### Calculated mean nearest-neighbour distance and formation energy of crystals that contain sulfur

Calculations with PET-OMat-S in UPET 0.3.1 give the mean nearest-neighbour distance and formation energy of the 14 crystals that contain sulfur shown in the table.

| crystal | structure | mean nearest-neighbour distance (Å) | formation energy (eV/atom) |
|---|---|---|---|
| WS3 | P6/mmm | 2.3461 | -0.05 |
| ZnHgSeS | P4/mmm | 2.7356 | -0.16 |
| Ge2SeS | P4/mmm | 2.7806 | -0.19 |
| NiS | NiAs type | 2.3746 | -0.28 |
| SnSeS | Imma | 2.6572 | -0.36 |
| ZnCd2HgS4 | Pm | 2.4688 | -0.54 |
| ZnGa2S4 | I-4 | 2.3176 | -0.74 |
| TiSiS4 | I4_1/amd | 2.1959 | -0.76 |
| RbLaSn2S6 | P4/mmm | 2.7253 | -0.84 |
| NaS | P6_3/mmc | 2.5385 | -0.85 |
| Sc2GeTe2S2 | Imm2 | 2.5978 | -1.01 |
| Mg3TeSeS | P3m1 | 2.5693 | -1.14 |
| BaSeS | Cc | 2.6083 | -1.39 |
| MgS | zinc blende | 2.4665 | -1.42 |

The formation energy of these crystals shows no clear dependence on their mean nearest-neighbour distance. The mean nearest-neighbour distance of ZnCd2HgS4 (2.4688 Å) is close to that of MgS (2.4665 Å), while the formation energy is -0.54 eV/atom and -1.42 eV/atom respectively. The highest formation energy, -0.05 eV/atom, belongs to WS3, the lowest, -1.42 eV/atom, to MgS.